## Table of mean nearest-neighbour distance and density for crystals that contain tin

For 15 crystals that contain tin, the mean nearest-neighbour distance and density were calculated with MACE-MPA-0, using MACE. The results are given in the table below. The mean atomic mass is given by the formula of each crystal and does not come from the calculations.

| crystal | structure | mean nearest-neighbour distance (Å) | mean atomic mass (u) | density (g/cm³) |
|---|---|---|---|---|
| SnPb | CsCl type | 3.3749 | 162.95 | 9.1 |
| Ge2Sn2Te3Se | P4/mmm | 3.0239 | 105.56 | 6.1 |
| SnTe2 | Fd-3m | 2.9813 | 124.64 | 6.1 |
| ScPdSn | half-Heusler | 2.7918 | 90.03 | 6.7 |
| Sn2TeS | Pm | 2.7621 | 99.27 | 5.3 |
| CoAgSn2 | Pmn2_1 | 2.6378 | 101.06 | 8.4 |
| Ni2PdSn | Heusler | 2.6364 | 85.63 | 10.1 |
| Be2GeSnBi4 | I-4 | 2.6030 | 130.66 | 7.3 |
| Si4Sn | R3m | 2.4172 | 46.21 | 3.3 |
| BaGaSnH | P3m1 | 2.2290 | 81.69 | 5.6 |
| NiSnBi2O6 | R3 | 2.1199 | 69.14 | 8.5 |
| Cr2FeSnC | P4/mmm | 2.1149 | 58.11 | 8.0 |
| Zr3Sn3N8 | R3 | 2.0831 | 52.99 | 5.5 |
| ZnSnO3 | R-3 | 2.0627 | 46.42 | 6.5 |
| Y2SiSnO7 | Cm | 1.8610 | 39.69 | 4.5 |

In most cases, the crystals with a larger mean nearest-neighbour distance are also those with a higher mean atomic mass. One exception concerns ScPdSn and Be2GeSnBi4. The mean nearest-neighbour distance is larger for ScPdSn (2.7918 Å) than for Be2GeSnBi4 (2.6030 Å), while the mean atomic mass of ScPdSn, at 90.03 u, is lower than that of Be2GeSnBi4, at 130.66 u. The largest mean nearest-neighbour distance in the table belongs to SnPb, at 3.3749 Å, and the smallest to Y2SiSnO7, at 1.8610 Å.